Here, 11 films that contain gallium are listed with their density of states near the Fermi level and work function. Each value was computed with HSE06 in the unnamed plane-wave code. The atomic positions and cells were relaxed with r2SCAN beforehand.

```json
[
  {"crystal": "La2GaIn(110)", "crystal structure": "P4/mmm", "film": "8.0 Å", "DOS within 0.2 eV of the Fermi level (states/eV per atom)": 0.9, "work function (eV)": 3.402},
  {"crystal": "Al4GaCo5(110)", "crystal structure": "P4/mmm", "film": "6.0 Å", "DOS within 0.2 eV of the Fermi level (states/eV per atom)": 0.4, "work function (eV)": 4.696},
  {"crystal": "MgGa3Ni4(10-10)", "crystal structure": "R-3m", "film": "5.9 Å", "DOS within 0.2 eV of the Fermi level (states/eV per atom)": 0.4, "work function (eV)": 4.032},
  {"crystal": "YGaPt2(10-10)", "crystal structure": "P6_3/mmc", "film": "11.3 Å", "DOS within 0.2 eV of the Fermi level (states/eV per atom)": 0.4, "work function (eV)": 3.654},
  {"crystal": "Ti2GaC(10-10)", "crystal structure": "P6_3/mmc", "film": "10.5 Å", "DOS within 0.2 eV of the Fermi level (states/eV per atom)": 0.4, "work function (eV)": 3.691},
  {"crystal": "AlGa8Ni6(10-11)", "crystal structure": "R-3", "film": "11.1 Å", "DOS within 0.2 eV of the Fermi level (states/eV per atom)": 0.3, "work function (eV)": 4.545},
  {"crystal": "GaFe3(311)", "crystal structure": "Cu3Au type", "film": "5.4 Å", "DOS within 0.2 eV of the Fermi level (states/eV per atom)": 0.3, "work function (eV)": 4.112},
  {"crystal": "ZnGaCuIr(100)", "crystal structure": "I-4m2", "film": "9.5 Å", "DOS within 0.2 eV of the Fermi level (states/eV per atom)": 0.2, "work function (eV)": 4.444},
  {"crystal": "GaNi7P2(100)", "crystal structure": "I4/mmm", "film": "3.6 Å", "DOS within 0.2 eV of the Fermi level (states/eV per atom)": 0.3, "work function (eV)": 4.868},
  {"crystal": "HfGaNi(10-10)", "crystal structure": "P-62m", "film": "17.6 Å", "DOS within 0.2 eV of the Fermi level (states/eV per atom)": 0.3, "work function (eV)": 4.065},
  {"crystal": "Sc4GaPt3(11-20)", "crystal structure": "R-3m", "film": "9.3 Å", "DOS within 0.2 eV of the Fermi level (states/eV per atom)": 0.5, "work function (eV)": 3.672}
]
```

The columns for work function and density of states near the Fermi level show a trend. The density of states near the Fermi level mostly decreases as the work function increases. One exception can be seen when Al4GaCo5(110) is compared with HfGaNi(10-10). Al4GaCo5(110) has the larger work function, 4.696 eV against 4.065 eV. But its density of states near the Fermi level is higher, 0.4 states/eV per atom against 0.3 states/eV per atom. Among these crystals, the work function is largest for GaNi7P2(100), with 4.868 eV. It is smallest for La2GaIn(110), with 3.402 eV.